For 14 point defects in crystals that contain tellurium, we calculated the outward shift of the neighbours, defect formation energy, maximum gap near the Fermi level and maximum shift of a host atom with PBEsol as implemented in GPAW.

\begin{tabular}{lrrrrrr}
\hline
crystal & crystal structure & defect & mean outward shift of neighbours (Å) & defect formation energy (eV) & max. gap near the Fermi level (eV) & max. shift of a host atom (Å) \\
\hline
BaLi3GaTe4 & P-43m & Li vacancy, cell of 35 atoms & 0.230 & 1.2 & 0.847 & 0.937 \\
Zn4Te3Se & Amm2 & Te-on-Se antisite, cell of 32 atoms & 0.129 & 0.4 & 0.920 & 0.144 \\
InSbTe2Se & – & Te-on-Se antisite, sheet, cell of 35 atoms & 0.094 & 0.4 & 0.432 & 0.156 \\
Al2TeSe & – & Te-on-Se antisite, sheet, cell of 36 atoms & 0.090 & 0.6 & 1.503 & 0.107 \\
AlGaTe2 & – & Al-on-Ga antisite, sheet, cell of 36 atoms & 0.021 & 0.0 & 1.825 & 0.043 \\
GaCuTeS & R3m & Cu-on-Ga antisite, cell of 28 atoms & -0.003 & 0.7 & 0.391 & 0.112 \\
GeSb2Te3Se & – & Sb vacancy (next to 3 Se and 3 Te), sheet, cell of 27 atoms & -0.025 & 0.7 & 0.343 & 0.423 \\
SnSb2Te2S2 & – & S-on-Te antisite (next to 3 Sb), sheet, cell of 28 atoms & -0.050 & -0.2 & 0.309 & 0.063 \\
BiSbTe2Se & – & Te vacancy (next to 2 Bi and 1 Sb), sheet, cell of 19 atoms & -0.113 & 1.3 & 0.530 & 0.292 \\
Zn6TeSeS4 & P3m1 & Zn vacancy (site 3 of 6), cell of 35 atoms & -0.169 & 2.9 & 0.924 & 0.191 \\
Ga4TeSeS2 & – & S vacancy (site 1 of 2), sheet, cell of 31 atoms & -0.221 & 3.2 & 0.862 & 0.360 \\
LiInTe2 & P3m1 & Te vacancy (next to 1 In and 3 Li), cell of 35 atoms & -0.268 & 0.8 & 0.232 & 0.665 \\
Ga6TeSe5 & – & Se vacancy (site 3 of 3), sheet, cell of 35 atoms & -0.278 & 2.9 & 0.803 & 0.331 \\
GaTe & – & Ga vacancy, sheet, cell of 35 atoms & -0.653 & 1.5 & 0.876 & 1.609 \\
\hline
\end{tabular}

In most cases, the crystals with the larger maximum shift of a host atom also have the higher defect formation energy. The tendency does not hold for the Te vacancy in LiInTe2 and the Zn vacancy in Zn6TeSeS4. Although the Te vacancy in LiInTe2 has a larger maximum shift of a host atom, 0.665 Å compared with 0.191 Å, its defect formation energy of 0.8 eV is lower than the 2.9 eV of the Zn vacancy in Zn6TeSeS4. The comparison of the Li vacancy in BaLi3GaTe4 with the Se vacancy in Ga6TeSe5 also departs from the tendency. The maximum shift of a host atom is 0.937 Å for the Li vacancy in BaLi3GaTe4 and 0.331 Å for the Se vacancy in Ga6TeSe5, so it is larger for the Li vacancy in BaLi3GaTe4. The defect formation energy of the Li vacancy in BaLi3GaTe4, 1.2 eV, is nonetheless lower than the 2.9 eV obtained for the Se vacancy in Ga6TeSe5. The defect formation energy is highest for the S vacancy in Ga4TeSeS2 and lowest for the S-on-Te antisite in SnSb2Te2S2. Each defect is neutral. The reported energies correspond to exchange of atoms with the pure elements.